**Log entry: band gap and electron affinity of films that contain silicon**

Calculated values, LDA in SIESTA 5.4.2: band gap and electron affinity for 12 films that contain silicon, one row per crystal. I used structures relaxed beforehand with PBEsol.

| crystal | crystal structure | film | band gap (eV) | electron affinity (eV) |
|---|---|---|---|---|
| Mg2SiSnN4(100) | I-4 | 9.4 Å | 0.15 | 5.110 |
| SiGeP2(010) | Cm | 6.9 Å | 0.30 | 4.784 |
| CdCu2SiTe4(100) | I-42m | 15.2 Å | 0.55 | 4.746 |
| SiGeO4(001) | P-42_1m | 16.7 Å | 0.84 | 5.642 |
| Si3Ge2Sn(11-20) | P3m1 | 8.1 Å, H-capped | 1.18 | 3.511 |
| Si2GeSn(11-20) | P3m1 | 6.1 Å, H-capped | 2.01 | 3.156 |
| SiGe(001) | C2/c | 5.6 Å, H-capped | 2.13 | 3.265 |
| Mg2HgSi3N6(110) | – | 10 Å, Hg at the surface | 2.25 | 3.261 |
| Si3Sn(11-20) | P3m1 | 4.0 Å, H-capped | 2.69 | 2.897 |
| SiC(10-10) | P6_3mc | 8.0 Å, H-capped | 2.70 | 2.458 |
| ZnSiN2(010) | Pna2_1 | 12.5 Å | 2.79 | 3.445 |
| NaSi2N3(110) | Cmc2_1 | 4.8 Å | 3.01 | 1.324 |

I see a tendency for the band gap to be smaller where the electron affinity is larger. ZnSiN2(010) and Si2GeSn(11-20) do not fit the trend: electron affinity 3.445 eV against 3.156 eV, yet band gap 2.79 eV against 2.01 eV, so the band gap of ZnSiN2(010) is larger. For Si3Ge2Sn(11-20) and ZnSiN2(010) the electron affinity is almost the same (3.511 eV, 3.445 eV). The band gap is not: 1.18 eV for Si3Ge2Sn(11-20), 2.79 eV for ZnSiN2(010).